For 10 crystals that contain oxygen, the mean nearest-neighbour distance, elastic constant C12, formation energy and elastic constant C33 were computed at the MACE-MPA-0 level with MACE. The results are collected in the table.

```
crystal       structure  mean nearest-neighbour distance (Å)  C12 (GPa)  formation energy (eV/atom)  C33 (GPa)
InCuO            P4_322                                 2.02       47.2                       -0.56       55.8
Cu2GeSnO4         P-3m1                                 1.93       66.5                       -1.03      278.2
YAgPt2O4         I4/mmm                                 2.05      169.5                       -1.22      497.0
LaCu2BiSe2O2       P4mm                                 2.44       45.1                       -1.39       86.2
TiCu2SnO6            R3                                 1.98      166.0                       -1.64      207.7
Y2CO               R-3m                                 2.49       81.2                       -1.82      213.3
AlInSn2O6            R3                                 2.02      127.0                       -1.86      181.9
TiIn3O6              R3                                 2.08      123.5                       -2.01      199.1
ZnCuSi2O6            R3                                 1.83      170.4                       -2.05      251.1
YAl2InO6            R32                                 1.97      621.7                       -2.88      295.4
```

The highest elastic constant C33 in the table is found for YAgPt2O4 (497.0 GPa), the lowest for InCuO (55.8 GPa). Where the elastic constant C33 is higher, the elastic constant C12 is, as a rule, higher too. Against this trend, the elastic constant C12 of Cu2GeSnO4 (66.5 GPa) is lower than that of TiCu2SnO6 (166.0 GPa), even though the elastic constant C33 of Cu2GeSnO4 (278.2 GPa) is higher than that of TiCu2SnO6 (207.7 GPa). Also inconsistent with the tendency are the values for Y2CO and AlInSn2O6. The elastic constant C12 of Y2CO is lower (81.2 GPa against 127.0 GPa), even though Y2CO has the higher elastic constant C33 (213.3 GPa against 181.9 GPa). The 3 crystals that contain yttrium have a mean elastic constant C33 of 335.2 GPa, the others one of 180.0 GPa.

It cannot be concluded from calculations of this kind that all of these crystals can be made. Some exist only on paper.